### Calculated mean nearest-neighbour distance, lattice parameter c and transverse speed of sound of crystals of space group P-31m

Below are 6 crystals of space group P-31m with their mean nearest-neighbour distance, lattice parameter c and transverse speed of sound. I computed every value in the unnamed plane-wave code at the PBEsol level.

```
crystal	mean nearest-neighbour distance (Å)	c (Å)	transverse speed of sound (km/s)
Pd2Pt7	2.75	6.7666	1.9
Nb5MoN6	2.20	5.7856	4.9
NbMoN2	2.18	5.7091	4.7
Li2ZrF6	2.02	4.6382	3.2
Li2HfF6	2.01	4.6222	2.7
Li2NbF6	1.99	4.5922	3.0
```

In this table I see no clear relation between the transverse speed of sound and the mean nearest-neighbour distance. The transverse speed of sound ranges from 1.9 km/s for Pd2Pt7 up to 4.9 km/s for Nb5MoN6. The mean transverse speed of sound comes to 4.2 km/s over the 3 crystals that contain niobium, and to 2.6 km/s over all others.